The table below lists the formation energy and volume per atom of 9 crystals that contain niobium, as calculated with PBEsol in VASP.

```
crystal     structure  formation energy (eV/atom)  volume per atom (Å³)
Nb3Al           Fm-3m                     −0.0726                17.075
TaNb5C6          Pmm2                     −0.2191                11.335
NbRh6Mo         P-6m2                     −0.4156                13.991
Ta2Nb5C7         C2/m                     −0.6534                10.991
TaNb3As4           Cm                     −0.7115                17.148
NbCrN2           Pmm2                     −0.9597                 9.284
HfNb2CN2         Imm2                     −1.2889                11.010
Hf2Ti2NbN5         Cm                     −1.8156                10.436
TaNbH2O6           R3                     −2.0710                 8.908
```

In general, a higher formation energy goes together with a larger volume per atom in this set, although the relation is not strict. An exception is TaNb5C6 compared with TaNb3As4: its formation energy is higher, −0.2191 eV/atom against −0.7115 eV/atom, yet its volume per atom, 11.335 Å³, is smaller than the 17.148 Å³ of TaNb3As4. The volume per atom ranges from 8.908 Å³ for TaNbH2O6 to 17.148 Å³ for TaNb3As4.